### Table of volume per atom and net spin moment per atom for crystals of space group R-3m

For 21 crystals of space group R-3m, the volume per atom and net spin moment per atom were calculated with PBE+U in VASP 6.6.1 and are given in the table. The mean atomic mass column is derived from the formula, not from the calculations.

```
crystal      mean atomic mass (u)  volume per atom (Å³)  net moment per atom (μB)
GdNb6Sn5                      109                  21.3                     0.582
Eu2Zn11Cd6                     89                  19.7                     0.000
Sr4GdGa9                       81                  23.9                     0.555
Y3Mn2Bi3O14                    56                  13.8                     0.001
Cs2CoAgF6                      55                  17.7                     0.000
V2Cd2PbO8                      51                  13.8                     0.000
Cs4MnFe3F12                    49                  17.6                     0.050
Cs2NaCrF6                      45                  18.1                     0.300
Rb4CdNi3F12                    43                  16.3                     0.300
Rb4SrMn3F12                    41                  18.9                     0.250
Rb4EuMg3F12                    40                  17.4                     0.350
NiCu7O8                        39                  10.0                     0.084
Rb2EuBe2F8                     38                  15.1                     0.538
K2Fe3PdO6                      37                  17.0                     0.333
VCo6O8                         36                  10.4                     0.067
Rb2Ni3CuF12                    35                  14.9                     0.167
Cr3GaCu2O8                     34                  10.8                     0.500
NaCr3Fe2O8                     30                  11.0                     0.071
Li2Mn3RhO8                     29                  10.6                     0.714
SrV4O11                        29                  14.2                     0.000
Na2Cr3NiO8                     28                  11.5                     0.571
```

Sorting by the net spin moment per atom gives no clear order in the mean atomic mass. Although GdNb6Sn5 and Na2Cr3NiO8 are close in net spin moment per atom (0.582 μB against 0.571 μB), their mean atomic masses are 109 u and 28 u.